We calculate the density of states near the Fermi level and surface energy of 9 films with (110) faces with PBE, running VASP 6.6.1, and collect the results in this table.

| crystal | crystal structure | film | DOS within 0.2 eV of the Fermi level (states/eV per atom) | surface energy (J/m²) |
|---|---|---|---|---|
| CoNiW2(110) | Pmmm | 4.3 Å | 1.215 | 2.43 |
| ZrOs(110) | CsCl type | 7.0 Å | 0.948 | 2.39 |
| Pt4Ru(110) | I4/mmm | 5.9 Å | 1.569 | 2.09 |
| Ti2Cd(110) | I4/mmm | 8.1 Å | 1.397 | 1.59 |
| HfTaC2(110) | P4/mmm | 6.8 Å | 0.275 | 1.54 |
| IrO2(110) | rutile | 9.6 Å | 0.708 | 1.45 |
| AlGaAu(110) | half-Heusler | 8.6 Å | 0.428 | 0.88 |
| MgPb(110) | P4/mmm | 15.7 Å | 0.484 | 0.44 |
| InSe(110) | rock salt | 8.4 Å | 0.203 | 0.21 |

- At 1.569 states/eV per atom, the density of states near the Fermi level of Pt4Ru(110) is the highest in the table. InSe(110) sits at the other end with 0.203 states/eV per atom.
- In most cases, a crystal whose surface energy is higher also has a higher density of states near the Fermi level.
- CoNiW2(110) breaks the pattern relative to Pt4Ru(110). Its surface energy is higher (2.43 J/m² against 2.09 J/m²), while its density of states near the Fermi level is lower (1.215 states/eV per atom against 1.569 states/eV per atom).
- One more exception comes from ZrOs(110) and Ti2Cd(110). Although ZrOs(110) has the higher surface energy, 2.39 J/m² compared with 1.59 J/m², its density of states near the Fermi level of 0.948 states/eV per atom is lower than the 1.397 states/eV per atom of Ti2Cd(110).